# Data set: formation energy, lattice parameter a and elastic constant C12 of crystals with the Heusler structure that contain palladium

This table lists the formation energy, lattice parameter a and elastic constant C12 of 12 crystals with the Heusler structure that contain palladium. We calculate all values with PET-OMat-S in UPET.

```
crystal  formation energy (eV/atom)  a (Å)  C12 (GPa)
LiPd2Sn                       -0.66  6.350     104.62
MnPd2Sn                       -0.43  6.422     119.26
LiIn2Pd                       -0.46  6.622      60.39
LiAgPd2                       -0.22  6.284      95.28
CaCdPd2                       -0.56  6.784      79.78
CuAgPd2                       -0.03  6.239     129.72
Cu2PdSn                       -0.15  6.234     123.98
AgPd2Ge                       -0.23  6.346     126.40
LiPd2Sb                       -0.61  6.373      94.17
LiMgPd2                       -0.62  6.195      69.44
Au2PdSn                       -0.16  6.686     109.81
MgZn2Pd                       -0.37  6.273      91.68
```

CuAgPd2 has the highest formation energy in the table, at -0.03 eV/atom, and LiPd2Sn has the lowest, at -0.66 eV/atom. As a rule, though not without exceptions, the formation energy is higher where the elastic constant C12 is higher. Compare LiPd2Sn with LiIn2Pd: LiPd2Sn has a higher elastic constant C12 (104.62 GPa against 60.39 GPa), and still its formation energy is lower (-0.66 eV/atom against -0.46 eV/atom). The elastic constant C12 of MnPd2Sn (119.26 GPa) is higher than that of LiAgPd2 (95.28 GPa), and still the formation energy of MnPd2Sn, -0.43 eV/atom, is lower than the -0.22 eV/atom of LiAgPd2. This pair also runs against the tendency.